The volume per atom, density and density of states near the Fermi level of crystals that contain tellurium

In this section we turn to 8 crystals that contain tellurium, whose volume per atom, density and density of states near the Fermi level were calculated with PBE using VASP 6.6.1 and are set out in the table below. The mean atomic mass in the table is not a result of the calculations but follows directly from the chemical formula.

| crystal | structure | volume per atom (Å³) | density (g/cm³) | mean atomic mass (u) | DOS within 0.2 eV of the Fermi level (states/eV per atom) |
|---|---|---|---|---|---|
| Pt2RuTe6 | C2/m | 25.6 | 9.064 | 139.6 | 0.46 |
| Mn2Hg2Te3Se | P3m1 | 29.0 | 6.969 | 121.6 | 0.39 |
| BaNiSnTe4 | I-4 | 32.2 | 6.080 | 117.9 | 0.42 |
| InCuTe2 | P4/mmm | 26.0 | 6.920 | 108.4 | 0.52 |
| NiTe2 | CdI2 type | 23.2 | 7.475 | 104.6 | 0.57 |
| AlAgTe2 | R-3m | 25.1 | 6.462 | 97.5 | 0.36 |
| Nb4BPTe2 | P-3m1 | 18.2 | 7.621 | 83.6 | 0.58 |
| FeAgTeO | R3m | 19.7 | 6.490 | 76.8 | 0.73 |

The mean atomic mass broadly follows the volume per atom, so that crystals whose volume per atom is larger tend to have a mean atomic mass that is higher too. Compare BaNiSnTe4 and Pt2RuTe6. Although the volume per atom of BaNiSnTe4 is larger (32.2 Å³ against 25.6 Å³), its mean atomic mass (117.9 u) is lower than the 139.6 u of Pt2RuTe6. With respect to volume per atom, Pt2RuTe6 and InCuTe2 are almost alike, at 25.6 Å³ and 26.0 Å³, yet the mean atomic mass is 139.6 u for the one and 108.4 u for the other. Of the crystals listed, BaNiSnTe4 has the largest volume per atom, 32.2 Å³, and Nb4BPTe2 the smallest, at 18.2 Å³.